Calculations with PBEsol, run in the unnamed code, provide the density and volume per atom of the 8 crystals of two elements listed below. The column for mean atomic mass follows from the formula of each crystal and does not depend on the calculations.

| crystal | density (g/cm³) | mean atomic mass (u) | volume per atom (Å³) |
|---|---|---|---|
| AlNi2 (P-3m1) | 7.1 | 48 | 11.19 |
| LuAl3 (Cu3Au type) | 6.0 | 64 | 17.81 |
| BAs (I-4m2) | 5.2 | 43 | 13.63 |
| PdPt (R-3m) | 17.0 | 151 | 14.74 |
| V2O5 (C2/m) | 3.4 | 26 | 12.68 |
| Al2O3 (Amm2) | 2.7 | 20 | 12.49 |
| Ge2Sn (Fddd) | 6.9 | 88 | 21.15 |
| AgCl (R-3m) | 6.4 | 72 | 18.48 |

Among the crystals in the table, Ge2Sn has the largest volume per atom, at 21.15 Å³, while AlNi2 has the smallest, at 11.19 Å³. As a rule, those crystals whose mean atomic mass is higher also have a volume per atom that is larger. An exception is AlNi2 compared with V2O5. Its mean atomic mass is higher: 48 u versus 26 u. Its volume per atom is smaller: 11.19 Å³ versus 12.68 Å³. PdPt and AgCl also run against the tendency: the mean atomic mass is higher for PdPt, at 151 u compared with 72 u, while the volume per atom of PdPt, 14.74 Å³, is smaller than that of AgCl, 18.48 Å³.